**Calculated band gap, mean nearest-neighbour distance and density for crystals of space group Cm**

In this section we look at 8 crystals of space group Cm, whose band gap, mean nearest-neighbour distance and density were calculated with SCAN in VASP and are given in the table below. The column for the mean atomic mass requires no calculation, as it is given by the formula of each crystal.

| crystal | band gap (eV) | mean nearest-neighbour distance (Å) | mean atomic mass (u) | density (g/cm³) |
|---|---|---|---|---|
| ScAl2InO6 | 2.945 | 1.8926 | 31 | 4.7 |
| Ga2InN3 | 1.078 | 1.9780 | 49 | 6.5 |
| YAl3In4N8 | 1.305 | 1.9938 | 46 | 5.6 |
| ZnCdSn2O6 | 1.413 | 2.0192 | 51 | 6.5 |
| Hg7Te5SeS | 0.000 | 2.7060 | 154 | 8.0 |
| TiWCN | 0.000 | 2.1031 | 64 | 10.7 |
| Al3BN4 | 4.529 | 1.7293 | 18 | 3.3 |
| Al3GaIn2N6 | 1.895 | 1.9368 | 39 | 5.3 |

In most cases, a crystal with a higher density also has a higher mean atomic mass, though this should be read as a tendency rather than a strict rule. The tendency does not hold for TiWCN and Hg7Te5SeS. With a higher density (10.7 g/cm³ against 8.0 g/cm³), TiWCN still has a lower mean atomic mass (64 u against 154 u). One might expect Hg7Te5SeS, with its heavier atoms, to be denser than TiWCN. It is less dense because its volume per atom is 32.096 Å³, compared with 10.009 Å³ for TiWCN, and density is the mean atomic mass divided by this volume. In the table, TiWCN has the highest density and Al3BN4 the lowest, with values of 10.7 g/cm³ and 3.3 g/cm³ respectively. If we separate out the 4 crystals that contain aluminium, their mean density comes to 4.7 g/cm³, compared with 7.9 g/cm³ for the others.